Calculated density and volume per atom of crystals that contain tellurium

We report here the density and volume per atom of 10 crystals that contain tellurium, as calculated at the PET-MAD-S 1.6 level in UPET.

| crystal | structure | density (g/cm³) | volume per atom (Å³) |
|---|---|---|---|
| Cd4HgTe5 | R3m | 6.07 | 35.267 |
| MgCdHgTe3 | P3m1 | 5.72 | 34.824 |
| ZnCd2Te3 | Cc | 5.68 | 32.788 |
| Ga2HgTe4 | I-4 | 6.18 | 32.653 |
| Ca4Te3Se | Pm-3m | 4.16 | 31.031 |
| Sn2TeS | Pm | 5.48 | 30.076 |
| TeSe | I4/mmm | 6.27 | 27.341 |
| Ga2Cu2Te3S | C2 | 5.67 | 24.956 |
| CuGe3Te4 | Cmmm | 6.62 | 24.812 |
| CrWMoTeO12 | P4 | 5.36 | 12.618 |

Values of the density range from 4.16 g/cm³ for Ca4Te3Se to 6.62 g/cm³ for CuGe3Te4. We find no evident correlation between the density and the volume per atom across these crystals. Density is obtained as the mean atomic mass over the volume per atom. For a mass in u and a volume in Å³, a factor of 1.6605 converts the quotient to g/cm³.